For 9 crystals with the rock-salt structure, the density, Fermi velocity and lattice parameter a were computed at the r2SCAN+rVV10 level with VASP. The table gives the results.

\begin{tabular}{lrrr}
\hline
crystal & density (g/cm³) & mean Fermi velocity (×10⁵ m/s) & a (Å) \\
\hline
GeC & 6.9 & 7.1 & 4.34 \\
TaN & 15.2 & 10.2 & 4.40 \\
HfN & 14.0 & 11.3 & 4.50 \\
VC & 5.9 & 4.9 & 4.14 \\
LaSe & 6.4 & 7.0 & 6.08 \\
TmSb & 8.2 & 1.3 & 6.18 \\
CoO & 6.7 & 0.9 & 4.20 \\
PdTe & 9.1 & 10.1 & 5.55 \\
ZrSi & 5.1 & 4.7 & 5.39 \\
\hline
\end{tabular}

TaN reaches the highest density in the table (15.2 g/cm³), while ZrSi has the lowest (5.1 g/cm³). The Fermi velocity and the density tend to move together. Where the Fermi velocity is higher, the density is mostly higher too.

LaSe and TmSb go against this tendency. LaSe has the higher Fermi velocity (7.0 ×10⁵ m/s against 1.3 ×10⁵ m/s), yet its density, 6.4 g/cm³, is lower than that of TmSb, 8.2 g/cm³. With Fermi velocities of 10.2 ×10⁵ m/s and 10.1 ×10⁵ m/s, TaN and PdTe are close in Fermi velocity. Their densities differ clearly, at 15.2 g/cm³ and 9.1 g/cm³.